### Crystals that contain nickel: densities of states near the Fermi level

None of the values in this table are measured. The densities of states near the Fermi level of these 15 crystals that contain nickel come from vdW-DF-cx calculations carried out in VASP. The crystal structures were relaxed beforehand with a different method, PBEsol. Unlike the other columns, the mean atomic mass needs no calculation, since the formula alone fixes it.

| crystal | DOS within 0.2 eV of the Fermi level (states/eV per atom) | mean atomic mass (u) |
|---|---|---|
| Ga4CdNiBi4 (C222) | 0.514 | 128.59 |
| NiRuGe4 (R-3m) | 0.485 | 75.05 |
| MnFeNi5Pt (P4/mmm) | 0.825 | 74.92 |
| BaNiS2 (P4/nmm) | 0.460 | 65.04 |
| LaAl2Ni (Cmmm) | 0.780 | 62.89 |
| CoNi3 (Cmmm) | 1.381 | 58.75 |
| FeCo2Ni (P4/mmm) | 1.155 | 58.10 |
| Fe3Co3Ni2 (Pmmm) | 1.001 | 57.72 |
| MnFeNi (P3m1) | 1.321 | 56.49 |
| Sc2V2NiCu (P4/mmm) | 0.912 | 52.34 |
| NiRuSi4 (R-3m) | 0.350 | 45.35 |
| Al4NiRu (R-3m) | 0.548 | 44.62 |
| NiSi (Pnma) | 0.239 | 43.39 |
| Ni2B (I4/mcm) | 0.601 | 42.73 |
| FeNiB2 (P2_1/m) | 0.391 | 34.04 |

If you look for a link between mean atomic mass and density of states near the Fermi level in these data, you will not find a clear one. Of all the crystals listed, CoNi3 has the highest density of states near the Fermi level (1.381 states/eV per atom) and NiSi the lowest (0.239 states/eV per atom).